For 10 crystals that contain tellurium, the mean nearest-neighbour distance and density were obtained from PBEsol calculations in VASP 6.6.1 and are collected in the following table.

| crystal | mean nearest-neighbour distance (Å) | density (g/cm³) |
|---|---|---|
| Mg3Te2Se (P3m1) | 2.6827 | 3.65 |
| SmSbTe (P4/nmm) | 3.1082 | 7.81 |
| Mg2Hg6Te6SeS (R3m) | 2.6712 | 6.88 |
| Ag2HgSiTe3Se (Cm) | 2.5270 | 6.47 |
| Sr2TeSe (R-3m) | 3.1724 | 4.82 |
| Ta4Te5Se (Pm) | 2.7031 | 10.48 |
| Al2CuAgTe4 (Aem2) | 2.5824 | 5.36 |
| AlGa3Ag4Te8 (C2) | 2.6609 | 5.87 |
| CrW2TeO12 (Imm2) | 1.8133 | 5.76 |
| Zn3CdHg2Te6 (Cm) | 2.6883 | 6.56 |

The largest mean nearest-neighbour distance in the table is found for Sr2TeSe (3.1724 Å), and the smallest for CrW2TeO12 (1.8133 Å). For the crystals in the table, the density gives no clear indication of the mean nearest-neighbour distance. A similar density does not imply a similar mean nearest-neighbour distance, as shown by AlGa3Ag4Te8 (5.87 g/cm³, 2.6609 Å) and CrW2TeO12 (5.76 g/cm³, 1.8133 Å).